### Calculated values of volume per atom and formation energy for crystals that contain lanthanum

I ran r2SCAN calculations in VASP 6.6.1 for 10 crystals that contain lanthanum, and the table gives the volume per atom and formation energy that came out of them. I did not calculate the mean atomic mass. It comes directly from the chemical formula.

```
crystal      structure  volume per atom (Å³)  mean atomic mass (u)  formation energy (eV/atom)
LaY2TaO7          Cmcm                  13.7                 55.42                      -3.766
La3Zn2Tl         P-3m1                  28.3                125.31                      -0.389
BaLiLaTeO6       F-43m                  12.8                 50.68                      -2.564
La4Se3S          Pm-3m                  27.7                103.08                      -2.302
CaLaAlO4          I4mm                  12.1                 38.57                      -3.535
La2AsN            Imma                  24.1                 91.69                      -1.444
LaLuS3            Pnma                  24.4                 82.01                      -2.458
La2TiPbO6          R-3                  15.0                 62.89                      -3.098
La4Hf3TiO14       R-3m                  13.8                 61.95                      -3.875
LaAl2GaSb4          Cm                  30.9                 93.70                      -0.358
```

A higher mean atomic mass usually goes with a larger volume per atom here. La3Zn2Tl and LaAl2GaSb4 go against this: with 125.31 u against 93.70 u, La3Zn2Tl has the higher mean atomic mass, while its volume per atom (28.3 Å³) is smaller than that of LaAl2GaSb4 (30.9 Å³). I find the largest volume per atom for LaAl2GaSb4, 30.9 Å³, and the smallest for CaLaAlO4, 12.1 Å³.

Calculations of this kind do not show whether all of these crystals can be made, and some of them exist only on paper.